**Point defects in crystals that contain oxygen: distance to the site's neighbours, maximum atomic spin moment, change in volume per atom and gap between filled and empty levels**

The table lists the distance to the site's neighbours, maximum atomic spin moment, change in volume per atom and gap between filled and empty levels of 10 point defects in crystals that contain oxygen, calculated with PBEsol in the unnamed code.

| crystal | crystal structure | defect | mean distance to neighbours (Å) | max. spin moment of an atom (μB) | change in volume (%) | gap between filled and empty levels (eV) |
|---|---|---|---|---|---|---|
| ZrSiO4 | I4_1/amd | H-doped, cell of 36 atoms | 1.5075 | 0.195 | 0.8 | 0.16 |
| CaFeP2O7 | P-1 | Si-doped, cell of 44 atoms | 1.6361 | 3.510 | 0.4 | 0.00 |
| Y2Si2O7 | P2_1/m | Fe-doped, cell of 44 atoms | 1.7704 | 2.750 | 0.3 | 0.81 |
| SiO2 | P4_12_12 | 3.12% C | 1.7977 | 0.989 | 2.2 | 2.05 |
| Na3VO4 | I-42m | Ti-doped, cell of 32 atoms | 1.8140 | 0.188 | 1.3 | 0.00 |
| In2Ge2O7 | Fd-3m | Ga-doped, cell of 44 atoms | 1.9655 | 0.067 | 0.6 | 0.00 |
| HfO2 | Pca2_1 | Cu-doped, cell of 24 atoms | 2.1453 | 0.311 | -1.4 | 0.28 |
| MgSc2GeO6 | P2_1/c | F-doped, cell of 40 atoms | 2.2035 | 0.127 | 2.2 | 0.34 |
| LiLa2FeO6 | R-3 | 8.33% S | 2.2530 | 2.200 | 7.4 | 0.09 |
| TiNi4SiO8 | F-43m | Bi-doped, cell of 28 atoms | 2.3005 | 1.505 | 6.8 | 0.00 |

Across these crystals, the gap between filled and empty levels does not follow the distance to the site's neighbours in any clear way. Averaged over the 4 crystals that contain silicon, the gap between filled and empty levels is 0.76 eV. Averaged over the others, it is 0.12 eV. Fe-doped Y2Si2O7 and SiO2 with 3.12% C have nearly the same distance to the site's neighbours (1.7704 Å and 1.7977 Å) but clearly different gap between filled and empty levels (0.81 eV and 2.05 eV).